# Crystals of space group P6_3/mcm: bulk modulus, elastic constant C13 and lattice parameter c

Calculated values of bulk modulus, elastic constant C13 and lattice parameter c are reported here for 6 crystals of space group P6_3/mcm. All calculations used PET-MAD-S 1.6 as implemented in UPET 0.3.1.

\begin{tabular}{lrrr}
\hline
crystal & bulk modulus (GPa) & C13 (GPa) & c (Å) \\
\hline
Zr5Bi4 & 93.5 & 58 & 6.111 \\
Zr5As4 & 122.8 & 88 & 5.801 \\
Ti3Nb2Al3 & 116.5 & 68 & 5.269 \\
Ti3W2Si3 & 182.8 & 63 & 5.122 \\
Y5Si3Ge & 63.0 & 30 & 6.452 \\
CuAu2Sn3 & 81.9 & 60 & 5.451 \\
\hline
\end{tabular}

Crystals with a higher elastic constant C13 tend to have a higher bulk modulus as well. The tendency does not hold for Zr5As4 compared with Ti3W2Si3. With elastic constant C13 values of 88 GPa and 63 GPa, their bulk moduli are 122.8 GPa and 182.8 GPa, so the bulk modulus of Zr5As4 is lower. Zr5As4 has the highest elastic constant C13, at 88 GPa. Y5Si3Ge has the lowest, at 30 GPa.